### Results for crystals of space group Pm: densities

We calculated the densities of 9 crystals of space group Pm with PBE+D3(BJ) in VASP 6.6.1 and give the results in the table. The mean atomic mass is not a calculated result. It follows directly from the formula.

```
crystal      density (g/cm³)  mean atomic mass (u)
Pt4TeSe4S3              9.44                 110.0
ZrHfTe2SeS              6.81                 106.0
ZrPtP2I2                7.15                 100.3
Mo2Sn2TeSe7             6.28                  92.5
ZrPtP2Br2               6.46                  84.7
GeSnSe3S                5.51                  76.7
ZrPtP2Cl2               5.58                  69.9
NbVW2SeS7               6.36                  67.9
Ti4Te2Se3S3             5.07                  65.0
```

On the whole, the density rises with the mean atomic mass: where the mean atomic mass is higher, the density tends to be higher too. Compare GeSnSe3S and NbVW2SeS7: the mean atomic mass is 76.7 u for GeSnSe3S and 67.9 u for NbVW2SeS7, while the density is 5.51 g/cm³ and 6.36 g/cm³. So here the higher mean atomic mass goes with the lower density. Compared with NbVW2SeS7, the crystal GeSnSe3S is less dense despite its heavier atoms. The explanation lies in the volume per atom, 23.11 Å³ for GeSnSe3S and 17.74 Å³ for NbVW2SeS7. Density divides the mean atomic mass by this volume, so the roomier packing gives the lower value. Down the group, the density grows step by step: ZrPtP2Cl2 5.58 g/cm³, ZrPtP2Br2 6.46 g/cm³, ZrPtP2I2 7.15 g/cm³.